Volume per atom and density of states near the Fermi level in crystals of space group Cmmm, calculated values

The table lists the volume per atom and density of states near the Fermi level of 11 crystals of space group Cmmm, calculated with r2SCAN+rVV10 in VASP. The column of mean atomic mass is taken from the formula of each crystal.

| crystal | volume per atom (Å³) | mean atomic mass (u) | DOS within 0.2 eV of the Fermi level (states/eV per atom) |
|---|---|---|---|
| YAuH4 | 10.8 | 48.32 | 0.07 |
| ZrSi | 18.1 | 59.65 | 0.41 |
| NbSi | 15.8 | 60.50 | 0.48 |
| TlAuH4 | 12.9 | 67.56 | 0.08 |
| TiMo | 15.7 | 71.91 | 1.12 |
| HfTa2NbC4 | 11.4 | 85.17 | 0.30 |
| Ni2Pt3Si3Ge2 | 14.7 | 93.21 | 0.36 |
| Nb3Pd | 17.2 | 96.28 | 0.81 |
| NbAg | 17.3 | 100.39 | 0.72 |
| AlW | 15.1 | 105.41 | 0.43 |
| NbW | 16.7 | 138.37 | 0.64 |

The volume per atom and the density of states near the Fermi level mostly rise together across the table. ZrSi has a larger volume per atom than TiMo (18.1 Å³ against 15.7 Å³). Its density of states near the Fermi level, at 0.41 states/eV per atom, is nevertheless lower than the 1.12 states/eV per atom of TiMo. With almost equal volume per atom, 15.8 Å³ for NbSi and 15.7 Å³ for TiMo, the two differ clearly in density of states near the Fermi level: 0.48 states/eV per atom against 1.12 states/eV per atom.